Calculated lattice parameter a and electronic permittivity for crystals of space group P6_3/mmc

The table below covers 6 crystals of space group P6_3/mmc. Its columns give the lattice parameter a and electronic permittivity. None of these values was measured. They come from r2SCAN+D4 calculations in the unnamed plane-wave code. The mean atomic mass is listed for comparison. It is worked out from the formula alone.

```
crystal,a (Å),electronic relative permittivity,mean atomic mass (u)
AlAuS2,3.52,7.100,72
AlAgS2,3.51,6.407,50
GaN,3.29,5.887,42
AlCuS2,3.52,6.317,39
LiAlS2,3.55,4.551,25
AlN,3.28,4.286,20
```

The highest electronic permittivity belongs to AlAuS2 (7.100). The lowest electronic permittivity belongs to AlN (4.286). Compare the mean atomic mass with the electronic permittivity. On the whole, a higher mean atomic mass comes with a higher electronic permittivity. The tendency does not always hold. For GaN the mean atomic mass is 42 u, for AlCuS2 it is 39 u. The electronic permittivity of GaN is 5.887, which is lower than the 6.317 of AlCuS2. In the series AlCuS2 6.317, AlAgS2 6.407, AlAuS2 7.100, one element moves down its group. The electronic permittivity goes up every time.